### Overview of the calculated maximum gap near the Fermi level and defect formation energy of point defects in crystals that contain antimony

The table lists the calculated maximum gap near the Fermi level and defect formation energy of 14 point defects in crystals that contain antimony. All values were obtained with PBEsol in Quantum ESPRESSO.

```
crystal    crystal structure                                                       defect  max. gap near the Fermi level (eV)  defect formation energy (eV)
Ag3SbS3                  R3c                          Ag-on-Sb antisite, cell of 28 atoms                                0.78                           1.7
LiSbSe2                 R-3m                                 Se vacancy, cell of 27 atoms                                0.67                           1.8
GeBiSbTe4                  –                          Sb vacancy, sheet, cell of 27 atoms                                0.54                           1.1
Al4SbAs2P                 Pm                            Li interstitial, cell of 33 atoms                                0.51                           0.1
Ga3SbP2                I-4m2                           Ga-on-P antisite, cell of 30 atoms                                0.43                           1.8
InAlSb2                P-4m2                          In-on-Al antisite, cell of 32 atoms                                0.43                           0.1
InSbTe2Se                  –                   Te-on-Se antisite, sheet, cell of 35 atoms                                0.42                           0.4
BiSbTe3                    –  Te vacancy (next to 1 Bi and 2 Sb), sheet, cell of 19 atoms                                0.39                           1.3
Sb4Te5Se                   –            Te vacancy (site 1 of 3), sheet, cell of 19 atoms                                0.38                           1.4
AlIn2Sb3               I-4m2                          Sb-on-In antisite, cell of 30 atoms                                0.30                           1.4
TaRuSb          half-Heusler                          Ta-on-Sb antisite, cell of 24 atoms                                0.29                           2.2
Ga2InSb2P               Imm2   Sb-on-Ga antisite (next to 2 P and 2 Sb), cell of 30 atoms                                0.26                           1.1
BiSbTe2Se                  –                   Se-on-Sb antisite, sheet, cell of 20 atoms                                0.22                           1.3
AlGaSbP                 Pmm2                           P-on-Ga antisite, cell of 32 atoms                                0.22                           1.7
```

Averaged over the 3 crystals that contain gallium, the maximum gap near the Fermi level is 0.30 eV. For the other crystals, the average is 0.45 eV. A systematic dependence of the defect formation energy on the maximum gap near the Fermi level cannot be identified from these data. All defects were treated as neutral. Their energies are given for exchange of atoms with the pure elements.